## Calculated elastic constant C12, transverse speed of sound, Poisson's ratio and density of states near the Fermi level of crystals of the Cu3Au type that contain mercury

Using Quantum ESPRESSO, the elastic constant C12, transverse speed of sound, Poisson's ratio and density of states near the Fermi level were calculated at the PBEsol level for 6 crystals of the Cu3Au type that contain mercury, and the values are summarised in the following table.

| crystal | C12 (GPa) | transverse speed of sound (km/s) | Poisson's ratio | DOS within 0.2 eV of the Fermi level (states/eV per atom) |
|---|---|---|---|---|
| NiHg3 | 93 | 0.96 | 0.4345 | 0.48 |
| Ag3Hg | 101 | 1.51 | 0.3831 | 0.26 |
| ZrHg3 | 92 | 1.53 | 0.3571 | 0.83 |
| TaHg3 | 112 | 1.69 | 0.3405 | 0.31 |
| HgPd3 | 162 | 1.73 | 0.3916 | 0.99 |
| Ti3Hg | 103 | 2.53 | 0.3150 | 1.23 |

At 2.53 km/s, the transverse speed of sound of Ti3Hg is the highest in the set. The lowest value, 0.96 km/s, belongs to NiHg3. Broadly speaking, the density of states near the Fermi level follows the transverse speed of sound: where one is higher, the other is usually higher. Ag3Hg and NiHg3 depart from this pattern: with 1.51 km/s against 0.96 km/s, Ag3Hg has the higher transverse speed of sound, yet its density of states near the Fermi level of 0.26 states/eV per atom is lower than the 0.48 states/eV per atom found for NiHg3. Ag3Hg and ZrHg3 have almost the same transverse speed of sound (1.51 km/s and 1.53 km/s) but clearly different values of the density of states near the Fermi level (0.26 states/eV per atom and 0.83 states/eV per atom).